Table of work function, surface energy and density of states near the Fermi level for films with (010) faces

This table gives work function, surface energy and density of states near the Fermi level for 16 films with (010) faces. None of these values are measured. They come from PBEsol calculations carried out in VASP 6.6.1.

| crystal | crystal structure | film | work function (eV) | surface energy (J/m²) | DOS within 0.2 eV of the Fermi level (states/eV per atom) |
|---|---|---|---|---|---|
| HfTiRuN3(010) | Imm2 | 6.2 Å | 3.3 | 1.33 | 0.15 |
| TiAl(010) | C2/m | 13.2 Å | 3.5 | 2.03 | 0.74 |
| InPb(010) | C2/m | 6.9 Å | 3.9 | 0.44 | 0.57 |
| ZrHfSi2(010) | P2_1/m | 3.8 Å | 4.0 | 2.15 | 0.63 |
| Al2CoNi(010) | Pmc2_1 | 14.8 Å | 4.3 | 2.24 | 0.58 |
| NbSb2(010) | C2/m | 5.4 Å | 4.4 | 1.42 | 0.73 |
| PdPtTe2(010) | P2_1/m | 4.0 Å | 4.5 | 0.68 | 0.33 |
| AlNi2As(010) | Pmc2_1 | 5.6 Å | 4.6 | 1.07 | 0.58 |
| W3Si4Ge2(010) | C2/m | 4.6 Å | 4.6 | 2.13 | 0.52 |
| CoCu3Ag(010) | Imm2 | 5.4 Å | 4.6 | 1.75 | 0.90 |
| Pt2TeS(010) | P2_1/m | 3.8 Å | 4.8 | 0.72 | 0.58 |
| W3Mo2(010) | Fmmm | 8.9 Å | 4.9 | 3.37 | 0.84 |
| Ru2P(010) | Pnma | 3.8 Å | 4.9 | 2.42 | 1.26 |
| NiPdSi(010) | Amm2 | 22.5 Å | 4.9 | 1.79 | 0.30 |
| FeCo(010) | Cmme | 7.9 Å | 5.0 | 2.66 | 1.14 |
| CoNiRu(010) | Imm2 | 5.3 Å | 5.1 | 3.17 | 1.79 |

Looking at the density of states near the Fermi level column, the largest value is 1.79 states/eV per atom for CoNiRu(010) and the smallest is 0.15 states/eV per atom for HfTiRuN3(010). Crystals with a higher density of states near the Fermi level mostly have a higher surface energy as well, though this is a tendency and not a strict rule. CoCu3Ag(010) and Al2CoNi(010) go against this trend. CoCu3Ag(010) has the higher density of states near the Fermi level of the two (0.90 states/eV per atom against 0.58 states/eV per atom), yet its surface energy (1.75 J/m²) is lower than that of Al2CoNi(010) (2.24 J/m²). Pt2TeS(010) and NiPdSi(010) do not follow the tendency either. Although the density of states near the Fermi level of Pt2TeS(010) is higher (0.58 states/eV per atom versus 0.30 states/eV per atom), Pt2TeS(010) has a surface energy that is lower than that of NiPdSi(010), 0.72 J/m² versus 1.79 J/m².